We calculated the maximum atomic spin moment and maximum gap near the Fermi level of 11 point defects in crystals that contain oxygen with PBEsol, using SIESTA. The results are collected in the table. Structural relaxation was done beforehand, with PBE.

\begin{tabular}{lrrrr}
\hline
crystal & crystal structure & defect & max. spin moment of an atom (μB) & max. gap near the Fermi level (eV) \\
\hline
MgZnO2 & R3m & N-doped, +3\% biaxial strain in the (0001) plane, cell of 28 atoms & 0.634 & 0.907 \\
Ta2O5 & Cmmm & N-doped, cell of 28 atoms & 0.748 & 0.993 \\
AlIn3O6 & R3 & In vacancy (site 3 of 3), cell of 39 atoms & 0.446 & 1.476 \\
BaZrO3 & Cmmm & 8.33\% N, +0.8\% biaxial strain in the (110) plane & 0.616 & 1.964 \\
Li2TaNbO6 & R3 & F interstitial, cell of 41 atoms & 0.163 & 3.105 \\
HfO2 & P4\_2/nmc & Nb-doped, cell of 24 atoms & 0.752 & 3.312 \\
YClO & P4/nmm & Cl vacancy, cell of 23 atoms & 0.123 & 3.375 \\
La5YO9 & P3m1 & La vacancy (site 5 of 5), cell of 44 atoms & 0.237 & 3.800 \\
LaNbO4 & I4\_1/a & Sr-doped, cell of 24 atoms & 0.075 & 4.050 \\
SrWO4 & I4\_1/a & Sr vacancy, cell of 23 atoms & 0.193 & 4.278 \\
NaAlO2 & R-3m & Na vacancy, +1.2\% biaxial strain in the (0001) plane, cell of 27 atoms & 0.107 & 4.442 \\
\hline
\end{tabular}

The largest maximum gap near the Fermi level in the table belongs to the Na vacancy in NaAlO2, at 4.442 eV. The smallest belongs to N-doped MgZnO2, at 0.907 eV. If one sorts the crystals by maximum atomic spin moment, the maximum gap near the Fermi level mostly moves the other way: a larger maximum atomic spin moment tends to come with a smaller maximum gap near the Fermi level. One exception is Nb-doped HfO2. Its maximum atomic spin moment is larger than that of the In vacancy in AlIn3O6 (0.752 μB against 0.446 μB), and still its maximum gap near the Fermi level, at 3.312 eV, is larger than that of the In vacancy in AlIn3O6, at 1.476 eV. Another such case is the La vacancy in La5YO9 compared with the F interstitial in Li2TaNbO6. The maximum atomic spin moment of the La vacancy in La5YO9, 0.237 μB, is larger than the 0.163 μB found for the F interstitial in Li2TaNbO6, yet the maximum gap near the Fermi level of the La vacancy in La5YO9 (3.800 eV) is larger than that of the F interstitial in Li2TaNbO6 (3.105 eV). The maximum atomic spin moment hardly differs between N-doped Ta2O5 (0.748 μB) and Nb-doped HfO2 (0.752 μB), while the maximum gap near the Fermi level does: 0.993 eV for N-doped Ta2O5, 3.312 eV for Nb-doped HfO2.